### Calculated minimum direct gaps of crystals that contain nitrogen

In the table, 8 crystals that contain nitrogen are listed together with their minimum direct gaps, obtained from rev-vdW-DF2 calculations performed in VASP 6.6.1. The crystal structures used here had previously been relaxed with r2SCAN+D3(BJ). No calculation is involved in the mean atomic mass, which is determined by the formula.

| crystal | structure | mean atomic mass (u) | minimum direct gap (eV) |
|---|---|---|---|
| H9C14NO | P2_1/c | 8 | 0.49 |
| H7C14N2F | P-1 | 9 | 0.24 |
| H7C14N2Cl | P-1 | 10 | 0.15 |
| NiH12C12N2Cl4 | P-1 | 12 | 0.63 |
| PdH12C12N2Cl4 | P-1 | 14 | 1.18 |
| AlB3N4 | Imm2 | 14 | 2.82 |
| AlB2N3 | R32 | 15 | 1.32 |
| PtH12C12N2Cl4 | P-1 | 17 | 0.89 |

In general, the minimum direct gap is larger where the mean atomic mass is higher. Compare PtH12C12N2Cl4 and AlB3N4: the mean atomic mass is higher for PtH12C12N2Cl4 (17 u against 14 u), whereas the minimum direct gap of PtH12C12N2Cl4 is smaller (0.89 eV against 2.82 eV). This does not follow the tendency.